What follows is a table of 14 films that contain magnesium together with their surface energy and mean nearest-neighbour distance, each value calculated with PET-OMAD-S+D3(BJ) in UPET 0.3.1.

```
crystal,crystal structure,film,surface energy (J/m²),mean nearest-neighbour distance (Å)
MgCdTe2(110),I-42d,6.9 Å,0.52,2.73
MgTe(11-20),wurtzite,11.5 Å,0.52,2.73
MgS(001),rock salt,12.9 Å,0.80,2.53
Mg2CdSe3(010),Cc,6.3 Å,0.66,2.52
Mg3P2(111),Pn-3m,6.9 Å,0.71,2.50
Mg4CdS5(100),I-4m2,6.0 Å,0.82,2.39
Mg5SeS4(11-20),R3m,6.0 Å,0.82,2.39
MgZnCd2S4(010),Cm,8.0 Å,0.65,2.36
MgZn2SeS2(11-20),P3m1,5.9 Å,0.77,2.30
Sr2MgB2S6(100),C2/m,4.8 Å,0.77,2.08
MgSnO3(0001),R-3,18.8 Å,1.37,2.01
Mg3ZnO4(11-20),R-3m,6.0 Å,2.58,2.00
Sr2MgWO6(100),I4/m,11.1 Å,1.79,2.00
Mg3Zn2HgO6(100),C2,14.7 Å,1.46,1.96
```

For most pairs of crystals in the table, the one whose mean nearest-neighbour distance is larger has the lower surface energy. A counterexample appears with MgS(001) and MgZnCd2S4(010): with 2.53 Å against 2.36 Å, MgS(001) has the larger mean nearest-neighbour distance, and still its surface energy is higher, at 0.80 J/m² compared with 0.65 J/m².